The table lists band gaps for 11 crystals of space group I-4m2, calculated with PBE in the unnamed plane-wave code. The mean atomic mass is not a result of the calculations, but follows directly from the chemical formula.

```
crystal   band gap (eV)  mean atomic mass (u)
Al2BN3             2.99                    18
Mg2CdS3            2.38                    43
Zn2CdS3            1.54                    57
Zn3Cd2S5           1.45                    58
Al2BP3             0.90                    26
Al2BAs3            0.84                    48
AlB2P3             0.63                    24
Ga3As2P            0.58                    65
Ga2InN3            0.54                    49
ZnTl2              0.00                   158
Mo3H               0.00                    72
```

The band gap falls steadily along Al2BN3 2.99 eV, Al2BP3 0.90 eV, Al2BAs3 0.84 eV, a series in which one element moves down its group of the periodic table. There is a general tendency for a higher mean atomic mass to go with a smaller band gap. The tendency does not hold for Zn2CdS3 and AlB2P3. Although the mean atomic mass of Zn2CdS3 is higher (57 u compared with 24 u), its band gap of 1.54 eV is larger than the 0.63 eV of AlB2P3. The 3 crystals that contain sulfur have a mean band gap of 1.79 eV, compared with 0.81 eV for the others. It is worth remembering that PBE usually gives band gaps smaller than those found by measurement.